### Surface energy and mean nearest-neighbour distance of films with (110) faces

This exercise uses 9 films with (110) faces. Their surface energy and mean nearest-neighbour distance come from calculations with SevenNet-0 in SevenNet 0.13.0.

| crystal | crystal structure | film | surface energy (J/m²) | mean nearest-neighbour distance (Å) |
|---|---|---|---|---|
| Ti4CO(110) | I4_1md | 4.9 Å | 1.85 | 2.0534 |
| CoMoSi(110) | half-Heusler | 7.8 Å | 1.64 | 2.3007 |
| NbO(110) | Pm-3m | 7.9 Å | 1.59 | 2.0824 |
| TiVSi4(110) | F222 | 4.0 Å | 1.55 | 2.5161 |
| MnNi(110) | CsCl type | 6.1 Å | 1.50 | 2.4367 |
| MnCo2Ni(110) | Pmm2 | 8.2 Å | 1.41 | 2.4199 |
| NiIrSi2(110) | Pmm2 | 8.9 Å | 0.82 | 2.3706 |
| ZnSnP2(110) | I-42d | 6.0 Å | 0.54 | 2.4014 |
| HgTe(110) | zinc blende | 11.7 Å | 0.08 | 2.8277 |

Of all the crystals, Ti4CO(110) has the highest surface energy. It is 1.85 J/m². At the other end stands HgTe(110), with 0.08 J/m². As a rule, the surface energy is lower in the crystals whose mean nearest-neighbour distance is larger. The rule is not strict. Not every pair follows the trend. Take TiVSi4(110) and NiIrSi2(110), with a mean nearest-neighbour distance of 2.5161 Å and 2.3706 Å. The surface energy values are 1.55 J/m² and 0.82 J/m². So the surface energy of TiVSi4(110) is higher, against the trend. A similar mean nearest-neighbour distance does not mean a similar surface energy. MnCo2Ni(110) and ZnSnP2(110) show this. Their mean nearest-neighbour distance values are 2.4199 Å and 2.4014 Å. Their surface energy values are 1.41 J/m² and 0.54 J/m².